**Table of distance to the site's neighbours and change in volume per atom for point defects in crystals that contain carbon**

Listed here are the distance to the site's neighbours and change in volume per atom of 20 point defects in crystals that contain carbon. Each value was computed with PET-OMat-S in UPET.

\begin{tabular}{lrrrr}
\hline
crystal & crystal structure & defect & mean distance to neighbours (Å) & change in volume (\%) \\
\hline
TaNbSi2C4 & P3m1 & B-doped, cell of 32 atoms & 1.7915 & -1.8 \\
SiC7 & P-42m & B-doped, −1\% biaxial strain in the (001) plane, cell of 32 atoms & 1.6003 & -1.8 \\
TaNbC & P3m1 & 16.7\% V & 2.1035 & -1.8 \\
ZrHfCN & R3m & Ti-doped, cell of 28 atoms & 2.2784 & -1.4 \\
Li3LaSeC & P3m1 & P-doped, cell of 24 atoms & 2.5598 & -1.0 \\
TaNb2C3 & P-3m1 & Ti-doped, cell of 24 atoms & 2.2197 & -0.8 \\
Ta3WC2 & P3m1 & Ti-doped, cell of 24 atoms & 2.1486 & -0.5 \\
Ta3NbC3 & R3m & N-doped, cell of 28 atoms & 2.2299 & -0.4 \\
HfTaC2 & Cm & 8.33\% N & 2.2902 & -0.3 \\
Ti2NbCN2 & P-3m1 & 25\% Ta & 2.1790 & -0.1 \\
Ti2CN & R-3m & O-doped, cell of 28 atoms & 2.2142 & 0.3 \\
Ti3CN2 & P-3m1 & 8.33\% Mo & 2.1710 & 0.3 \\
Si4Ge3C & P-43m & Al-doped, cell of 32 atoms & 2.0781 & 0.6 \\
MgCO3 & R-3c & 25\% B & 1.3715 & 1.4 \\
Ti2TaSi3C6 & P3m1 & Bi-doped, cell of 36 atoms & 2.3435 & 2.5 \\
Si5SnC6 & P3m1 & 5.56\% P & 2.2211 & 3.2 \\
SnC & P6\_3mc & 25\% B & 2.2835 & 3.7 \\
Si4SnC5 & P3m1 & 20\% B & 2.0391 & 4.5 \\
ZnCN2 & I-42d & As-doped, cell of 32 atoms & 1.8045 & 4.8 \\
Nb2CN & P-6m2 & 25\% Sb & 2.7174 & 13.7 \\
\hline
\end{tabular}

At 2.7174 Å, the distance to the site's neighbours of Nb2CN with 25% Sb is the largest here. The distance to the site's neighbours of MgCO3 with 25% B, 1.3715 Å, is the smallest. Knowing the distance to the site's neighbours of a crystal here says little about its change in volume per atom. The distance to the site's neighbours of B-doped TaNbSi2C4 (1.7915 Å) is close to that of As-doped ZnCN2 (1.8045 Å). The change in volume per atom, though, is -1.8 % for B-doped TaNbSi2C4 and 4.8 % for As-doped ZnCN2.